Calculations with revPBE, run in GPAW 26.7.0, provide the electron affinity, ionisation energy and band gap of the 12 films that contain silicon listed below. Before the calculations, the structures were relaxed with PBE.

```json
[
  {"crystal": "TiSiO4(010)", "crystal structure": "Cmmm", "film": "12.7 Å", "electron affinity (eV)": 6.301, "ionisation energy (eV)": 7.5, "band gap (eV)": 1.2},
  {"crystal": "SiGeO4(100)", "crystal structure": "P-42_1m", "film": "8.7 Å", "electron affinity (eV)": 5.378, "ionisation energy (eV)": 8.2, "band gap (eV)": 2.8},
  {"crystal": "SiO2(110)", "crystal structure": "C222_1", "film": "13.2 Å", "electron affinity (eV)": 4.311, "ionisation energy (eV)": 6.0, "band gap (eV)": 1.7},
  {"crystal": "TiPtSi(110)", "crystal structure": "half-Heusler", "film": "10.4 Å", "electron affinity (eV)": 3.899, "ionisation energy (eV)": 4.1, "band gap (eV)": 0.2},
  {"crystal": "Si3N4(0001)", "crystal structure": "P6_3/m", "film": "7.3 Å", "electron affinity (eV)": 3.627, "ionisation energy (eV)": 5.5, "band gap (eV)": 1.8},
  {"crystal": "Si2GeSn3(010)", "crystal structure": "Imm2", "film": "4.3 Å, H-capped", "electron affinity (eV)": 3.619, "ionisation energy (eV)": 4.3, "band gap (eV)": 0.7},
  {"crystal": "Si3GeSn2C4(11-20)", "crystal structure": "P3m1", "film": "3.4 Å", "electron affinity (eV)": 3.604, "ionisation energy (eV)": 4.5, "band gap (eV)": 0.9},
  {"crystal": "TiSiC2(11-20)", "crystal structure": "P3m1", "film": "8.0 Å", "electron affinity (eV)": 3.468, "ionisation energy (eV)": 4.3, "band gap (eV)": 0.8},
  {"crystal": "Si4GeSn(100)", "crystal structure": "Imm2", "film": "8.1 Å, H-capped", "electron affinity (eV)": 3.455, "ionisation energy (eV)": 4.4, "band gap (eV)": 1.0},
  {"crystal": "SiGeSn2(110)", "crystal structure": "C2/m", "film": "6.1 Å, H-capped", "electron affinity (eV)": 3.279, "ionisation energy (eV)": 5.0, "band gap (eV)": 1.7},
  {"crystal": "MgSiO3(100)", "crystal structure": "C2/m", "film": "18.8 Å", "electron affinity (eV)": 3.063, "ionisation energy (eV)": 7.6, "band gap (eV)": 4.5},
  {"crystal": "MgSiN2(100)", "crystal structure": "Pna2_1", "film": "13.3 Å", "electron affinity (eV)": 2.388, "ionisation energy (eV)": 4.6, "band gap (eV)": 2.3}
]
```

At the upper end of the range of band gaps stands MgSiO3(100) with 4.5 eV, and at the lower end TiPtSi(110) with 0.2 eV. A higher ionisation energy is usually accompanied by a larger band gap in this table. Not every pair follows the trend. TiSiO4(010), whose ionisation energy is higher than that of MgSiN2(100) (7.5 eV versus 4.6 eV), has a band gap of 1.2 eV, which is smaller than the 2.3 eV found for MgSiN2(100). Averaged over the 4 crystals that contain oxygen, the band gap is 2.5 eV. For the remaining crystals the average is 1.2 eV.